These are calculated values, not measured ones: formation energy and maximum atomic spin moment for 8 crystals that contain iron, computed with PBEsol using VASP. The mean atomic mass follows from the formula alone and was not computed.

\begin{tabular}{lrrrr}
\hline
crystal & structure & formation energy (eV/atom) & max. spin moment of an atom (μB) & mean atomic mass (u) \\
\hline
MnFeSb & P4/nmm & 0.0404 & 3.1 & 77.51 \\
GaFe2AgTe4 & Aem2 & 0.1001 & 2.8 & 99.96 \\
MnFeCo2Ni4 & C2/m & -0.0314 & 2.8 & 57.93 \\
Fe2CoNi2 & P4/m & -0.0315 & 2.6 & 57.60 \\
GaFe2Ru & Heusler & 0.0611 & 2.2 & 70.62 \\
Li2FeSe3 & C2/m & -0.6790 & 1.7 & 51.11 \\
FeGe & P2\_13 & -0.2048 & 1.1 & 64.24 \\
FeMoSi2 & P2\_1 & -0.4389 & 0.3 & 51.99 \\
\hline
\end{tabular}

Li2FeSe3 sits at the low end with a formation energy of -0.6790 eV/atom, and GaFe2AgTe4 at the high end with 0.1001 eV/atom. There is a tendency for the formation energy to be higher where the mean atomic mass is higher. Compare MnFeSb with GaFe2Ru: at 77.51 u against 70.62 u, the mean atomic mass of MnFeSb is higher, while its formation energy of 0.0404 eV/atom is lower than the 0.0611 eV/atom of GaFe2Ru.